Below are the calculated distance to the site's neighbours, change in volume per atom and maximum gap near the Fermi level of 7 point defects in crystals that contain oxygen. The calculations used r2SCAN as implemented in the unnamed plane-wave code.

| crystal | crystal structure | defect | mean distance to neighbours (Å) | change in volume (%) | max. gap near the Fermi level (eV) |
|---|---|---|---|---|---|
| BaO | NiAs type | 4.17% Br | 3.0865 | 3.226 | 2.9 |
| RbLuSO | R3m | I-doped, cell of 28 atoms | 3.0078 | 2.590 | 2.6 |
| Ba3MoO6 | C2/m | P-doped, cell of 30 atoms | 2.6088 | 4.512 | 1.1 |
| Ag2O3 | Fdd2 | 8.33% In | 2.1481 | 0.453 | 0.6 |
| GeO2 | rutile | 12.5% Pb | 2.0876 | 6.104 | 1.7 |
| Ba2LaNbO6 | C2/m | 16.7% Sn | 2.0756 | 0.469 | 3.7 |
| MgZn7O8 | Pm | H-doped, cell of 32 atoms | 2.0301 | 0.684 | 2.0 |

Among these crystals, Ba2LaNbO6 with 16.7% Sn has the largest maximum gap near the Fermi level, 3.7 eV, and Ag2O3 with 8.33% In has the smallest, 0.6 eV. Sorting the crystals by change in volume per atom does not bring any clear order into their maximum gaps near the Fermi level.